The table contains 13 crystals that contain nitrogen together with their density of states near the Fermi level and Fermi velocity, which were calculated with r2SCAN in Quantum ESPRESSO 7.5. All crystals had first been relaxed with LDA, and these structures were then used for the calculations.

```
crystal  structure  DOS within 0.2 eV of the Fermi level (states/eV per atom)  mean Fermi velocity (×10⁵ m/s)
TiN      rock salt                                                      0.375                            7.85
ZrMoCN        P3m1                                                      0.361                            3.83
ZrN      rock salt                                                      0.309                           10.84
ZrMoN2       P-3m1                                                      0.275                            3.84
HfN      rock salt                                                      0.289                           11.46
WN       rock salt                                                      0.654                            7.99
TiMoCN        P3m1                                                      0.475                            3.20
WN         WC type                                                      0.473                            7.49
WN       NiAs type                                                      0.389                            8.29
WN        wurtzite                                                      0.619                            4.21
HfMoCN        P3m1                                                      0.342                            4.01
CrN      rock salt                                                      0.529                            2.57
TiCrCN      P4/mmm                                                      0.222                            3.80
```

The Fermi velocity ranged from 2.57 ×10⁵ m/s for CrN to 11.46 ×10⁵ m/s for HfN. Across the table, the Fermi velocity did not follow the density of states near the Fermi level in any clear way. The series TiN 7.85 ×10⁵ m/s, ZrN 10.84 ×10⁵ m/s, HfN 11.46 ×10⁵ m/s replaced one element by the member below it in the same group, and each replacement raised the Fermi velocity. For TiMoCN and WN (WC type), the density of states near the Fermi level was nearly equal, 0.475 states/eV per atom against 0.473 states/eV per atom, yet the Fermi velocity differed clearly, 3.20 ×10⁵ m/s against 7.49 ×10⁵ m/s.